Here we have 8 crystals of space group Pm, and for each one the table lists the bulk modulus and mean nearest-neighbour distance, all calculated with PBE in VASP.

```
crystal       bulk modulus (GPa)  mean nearest-neighbour distance (Å)
Si7SnC8                      198                                 1.90
Al3GaP2N2                    120                                 2.05
Cs3KAg2Sb2                    14                                 3.29
Cs3KAg2Bi2                    12                                 3.36
Ga4Sb2AsP                     54                                 2.49
In4As2PN                      60                                 2.42
MgZn2CdTe3Se                  41                                 2.64
Cs3KAg2As2                    15                                 3.13
```

Nothing in the table has a bulk modulus above that of Si7SnC8, 198 GPa, or below that of Cs3KAg2Bi2, 12 GPa. If we rank them by mean nearest-neighbour distance, reading that list backwards gives exactly their ranking by bulk modulus. Calculations like these do not tell us whether every one of these crystals can actually be made, and some exist only on paper.